## Effective hole mass, minimum direct gap and volume per atom of crystals that contain selenium

This table gives calculated values of effective hole mass, minimum direct gap and volume per atom for 12 crystals that contain selenium. The calculations were done with HSE06 in VASP. The mean atomic mass is fixed by the formula alone, so it does not depend on the calculations.

```json
[
  {"crystal": "BaSe", "structure": "CsCl type", "hole mass (mₑ)": 0.37, "minimum direct gap (eV)": 2.309, "mean atomic mass (u)": 108.15, "volume per atom (Å³)": 31.21},
  {"crystal": "In2AgAsSe2", "structure": "I-4m2", "hole mass (mₑ)": 0.16, "minimum direct gap (eV)": 0.570, "mean atomic mass (u)": 95.06, "volume per atom (Å³)": 28.34},
  {"crystal": "Zn3HgSe4", "structure": "P-4m2", "hole mass (mₑ)": 0.26, "minimum direct gap (eV)": 1.467, "mean atomic mass (u)": 89.08, "volume per atom (Å³)": 24.60},
  {"crystal": "LiTaSe3", "structure": "R3c", "hole mass (mₑ)": 0.56, "minimum direct gap (eV)": 1.531, "mean atomic mass (u)": 84.96, "volume per atom (Å³)": 21.91},
  {"crystal": "GeSe2", "structure": "P3_121", "hole mass (mₑ)": 0.82, "minimum direct gap (eV)": 2.192, "mean atomic mass (u)": 76.86, "volume per atom (Å³)": 27.51},
  {"crystal": "MgCdSe2", "structure": "P-4m2", "hole mass (mₑ)": 0.42, "minimum direct gap (eV)": 2.461, "mean atomic mass (u)": 73.66, "volume per atom (Å³)": 27.61},
  {"crystal": "Cu2AgPSe4", "structure": "I-42m", "hole mass (mₑ)": 0.32, "minimum direct gap (eV)": 1.445, "mean atomic mass (u)": 72.73, "volume per atom (Å³)": 22.06},
  {"crystal": "Sc2AgAsSe2", "structure": "I-4m2", "hole mass (mₑ)": 0.99, "minimum direct gap (eV)": 2.424, "mean atomic mass (u)": 71.77, "volume per atom (Å³)": 28.02},
  {"crystal": "AlAgSeS", "structure": "I2_12_12_1", "hole mass (mₑ)": 1.03, "minimum direct gap (eV)": 2.748, "mean atomic mass (u)": 61.47, "volume per atom (Å³)": 22.97},
  {"crystal": "CaSe", "structure": "CsCl type", "hole mass (mₑ)": 0.32, "minimum direct gap (eV)": 1.573, "mean atomic mass (u)": 59.52, "volume per atom (Å³)": 24.05},
  {"crystal": "Li2AgPSe4", "structure": "I-42m", "hole mass (mₑ)": 0.93, "minimum direct gap (eV)": 2.743, "mean atomic mass (u)": 58.58, "volume per atom (Å³)": 23.33},
  {"crystal": "MgSe", "structure": "wurtzite", "hole mass (mₑ)": 0.59, "minimum direct gap (eV)": 3.640, "mean atomic mass (u)": 51.64, "volume per atom (Å³)": 26.28}
]
```

As a rule, crystals with a larger effective hole mass also have a larger minimum direct gap, though there are exceptions. Compared with MgCdSe2, GeSe2 has the larger effective hole mass (0.82 mₑ against 0.42 mₑ), yet its minimum direct gap of 2.192 eV is smaller than the 2.461 eV of MgCdSe2. The largest effective hole mass in this table is that of AlAgSeS, 1.03 mₑ, while the smallest is that of In2AgAsSe2, 0.16 mₑ.